# Calculated maximum atomic spin moment and Fermi velocity for crystals of the CsCl type

We calculated the maximum atomic spin moment and Fermi velocity of 6 crystals of the CsCl type with PW91, using FLEUR MaX-R8.1, and collect the values below. Before these calculations, all structures were relaxed with a different method, PBE. The mean atomic mass column is computed from the chemical formula alone.

\begin{tabular}{lrrr}
\hline
crystal & max. spin moment of an atom (μB) & mean Fermi velocity (×10⁵ m/s) & mean atomic mass (u) \\
\hline
FeNi & 2.81 & 2.51 & 57 \\
EuMg & 6.81 & 2.59 & 88 \\
NiPd & 0.82 & 2.89 & 83 \\
TiAg & 0.71 & 3.03 & 78 \\
TiCu & 0.58 & 3.05 & 56 \\
TiCo & 0.94 & 3.41 & 53 \\
\hline
\end{tabular}

The table shows a tendency for the Fermi velocity to drop as the mean atomic mass rises. NiPd and FeNi go against this tendency. NiPd has the higher mean atomic mass (83 u against 57 u), yet its Fermi velocity, 2.89 ×10⁵ m/s, is higher than that of FeNi, 2.51 ×10⁵ m/s.